Crystals of space group Fd-3m that contain oxygen: formation energy and maximum atomic spin moment

The formation energy and maximum atomic spin moment of 7 crystals of space group Fd-3m that contain oxygen are given in the table. All of them were obtained from calculations with PBEsol in Quantum ESPRESSO 7.5.

| crystal | formation energy (eV/atom) | max. spin moment of an atom (μB) |
|---|---|---|
| Ta2Mn2O7 | −2.25 | 4.220 |
| Mn3O4 | −1.60 | 3.537 |
| Mn2Re2O7 | −1.35 | 4.081 |
| Zn2Re2O7 | −1.34 | 0.331 |
| Hg2Re2O7 | −1.16 | 0.234 |
| RbFe2O6 | −1.12 | 1.991 |
| Ru3O4 | −0.43 | 0.322 |

The maximum atomic spin moment and the formation energy mostly move in opposite directions here, with a larger maximum atomic spin moment usually meaning a lower formation energy. An example that does not fit is Mn2Re2O7, whose maximum atomic spin moment of 4.081 μB is larger than the 3.537 μB of Mn3O4, while its formation energy, at −1.35 eV/atom, is higher than the −1.60 eV/atom of Mn3O4. Among the 3 crystals that contain manganese, the formation energy averages −1.73 eV/atom, while the other crystals average −1.01 eV/atom.